## Results for sheets that contain selenium: minimum direct gap, ionisation energy and electron affinity

The table lists the minimum direct gap, ionisation energy and electron affinity of 9 sheets that contain selenium, calculated with PBE+D3 in SIESTA. All calculations use structures previously relaxed with PBE+D3(BJ).

| crystal | form | minimum direct gap (eV) | ionisation energy (eV) | electron affinity (eV) |
|---|---|---|---|---|
| BiSbTe2Se | single layer | 1.127 | 5.041 | 4.2 |
| Bi5SbTe8Se | single layer | 1.185 | 5.202 | 4.3 |
| Bi2Se3 | 3 layers | 0.441 | 5.556 | 5.1 |
| InSe | 2 layers | 1.235 | 5.654 | 4.5 |
| GeSnSe4 | single layer | 0.475 | 5.710 | 5.4 |
| Ga5In3Se8 | single layer | 1.869 | 5.798 | 3.9 |
| GaSe | single layer | 2.287 | 5.813 | 3.6 |
| Ga3In3Se4S2 | single layer | 1.948 | 5.905 | 4.0 |
| MgSbSe3 | single layer | 1.155 | 5.975 | 4.9 |

In most pairs, the crystal with the larger electron affinity has the smaller minimum direct gap. Compare InSe with BiSbTe2Se: the electron affinity is 4.5 eV against 4.2 eV, while the minimum direct gap is 1.235 eV against 1.127 eV, so InSe has the larger minimum direct gap despite the larger electron affinity. The largest minimum direct gap in the table belongs to GaSe, at 2.287 eV, and the smallest to Bi2Se3, at 0.441 eV.